# Computed volume per atom, formation energy and effective electron mass for a set of crystals that contain indium

We calculated the volume per atom, formation energy and effective electron mass of 12 crystals that contain indium with LDA, using CP2K, and collect the results in the table below. Unlike the other columns, the mean atomic mass does not result from the calculations and is obtained from the formula alone.

```json
[
  {"crystal": "AlInO3 (R3m)", "volume per atom (Å³)": 11.45, "mean atomic mass (u)": 37.96, "formation energy (eV/atom)": -2.1415, "electron mass (mₑ)": 0.176},
  {"crystal": "YSc2In2N5 (R3m)", "volume per atom (Å³)": 12.07, "mean atomic mass (u)": 47.85, "formation energy (eV/atom)": -1.3658, "electron mass (mₑ)": 0.537},
  {"crystal": "ScAl2InN4 (P3m1)", "volume per atom (Å³)": 12.33, "mean atomic mass (u)": 33.72, "formation energy (eV/atom)": -1.3507, "electron mass (mₑ)": 0.308},
  {"crystal": "ScInN2 (Pmc2_1)", "volume per atom (Å³)": 14.47, "mean atomic mass (u)": 46.95, "formation energy (eV/atom)": -1.1199, "electron mass (mₑ)": 0.374},
  {"crystal": "InF3 (ReO3 type)", "volume per atom (Å³)": 17.40, "mean atomic mass (u)": 42.95, "formation energy (eV/atom)": -2.5750, "electron mass (mₑ)": 0.406},
  {"crystal": "AlGaIn3P5 (Cm)", "volume per atom (Å³)": 22.75, "mean atomic mass (u)": 59.60, "formation energy (eV/atom)": -0.3305, "electron mass (mₑ)": 0.092},
  {"crystal": "AlGa2InSe6 (Cm)", "volume per atom (Å³)": 22.81, "mean atomic mass (u)": 75.51, "formation energy (eV/atom)": -0.5764, "electron mass (mₑ)": 0.165},
  {"crystal": "In4SeS3 (Pm)", "volume per atom (Å³)": 23.01, "mean atomic mass (u)": 79.30, "formation energy (eV/atom)": -0.6036, "electron mass (mₑ)": 0.215},
  {"crystal": "Ga3InSe2S2 (P3m1)", "volume per atom (Å³)": 23.31, "mean atomic mass (u)": 68.26, "formation energy (eV/atom)": -0.6078, "electron mass (mₑ)": 0.122},
  {"crystal": "Al4GaIn3As8 (Amm2)", "volume per atom (Å³)": 24.13, "mean atomic mass (u)": 70.09, "formation energy (eV/atom)": -0.3572, "electron mass (mₑ)": 0.061},
  {"crystal": "AlIn3As2P2 (Cmm2)", "volume per atom (Å³)": 24.80, "mean atomic mass (u)": 72.90, "formation energy (eV/atom)": -0.2892, "electron mass (mₑ)": 0.055},
  {"crystal": "AlGaInSb3 (Cm)", "volume per atom (Å³)": 29.87, "mean atomic mass (u)": 96.13, "formation energy (eV/atom)": -0.1404, "electron mass (mₑ)": 0.028}
]
```

For the majority of entries, a crystal whose formation energy is higher than that of another has a smaller effective electron mass. Comparing ScInN2 and AlInO3 shows a deviation from this behaviour, since ScInN2 combines a higher formation energy (-1.1199 eV/atom against -2.1415 eV/atom) with an effective electron mass that is larger (0.374 mₑ against 0.176 mₑ).

With a formation energy of -0.1404 eV/atom, AlGaInSb3 stands at the upper end of the range, while InF3, at -2.5750 eV/atom, marks the lower end. A comparison of YSc2In2N5 and ScAl2InN4 reveals a clear difference in effective electron mass (0.537 mₑ and 0.308 mₑ) despite nearly equal values of the formation energy (-1.3658 eV/atom and -1.3507 eV/atom). Averaged over the 5 crystals that contain gallium, the formation energy is -0.4025 eV/atom, against -1.3494 eV/atom for the others.